### Crystals of space group Cmm2 that contain carbon: lattice parameter b, density, lattice parameter c and volume per atom

Below are 10 crystals of space group Cmm2 that contain carbon. For each, lattice parameter b, density, lattice parameter c and volume per atom were computed with PBE in GPAW.

| crystal | b (Å) | density (g/cm³) | c (Å) | volume per atom (Å³) |
|---|---|---|---|---|
| Si3Ge2C3 | 6.81 | 4.0 | 4.7754 | 13.629 |
| Si3Ge2SnC2 | 7.83 | 4.6 | 5.3672 | 16.704 |
| HfSi3Ge2C2 | 7.55 | 5.4 | 5.6405 | 16.468 |
| Si3Ge2PbC2 | 8.06 | 5.5 | 5.4695 | 17.390 |
| Zn3Cd3C2S2 | 8.14 | 5.7 | 6.0080 | 17.994 |
| Zn3Cd3Se2C2 | 8.23 | 6.2 | 6.2535 | 19.079 |
| Ti2NbMoC4 | 6.00 | 6.3 | 5.2083 | 10.935 |
| Zn3Cd3Te2C2 | 8.29 | 6.6 | 6.8775 | 20.586 |
| Ta2NbMoC4 | 6.04 | 11.0 | 5.2131 | 11.301 |
| NbW2MoC4 | 5.90 | 11.7 | 5.1077 | 10.730 |

Zn3Cd3Te2C2 has the largest volume per atom in the table, 20.586 Å³. NbW2MoC4 has the smallest volume per atom, 10.730 Å³. The order by volume per atom and the order by lattice parameter b agree, with no exception. Split the table. The 3 crystals that contain niobium average 10.989 Å³ in volume per atom, the remaining ones 17.407 Å³.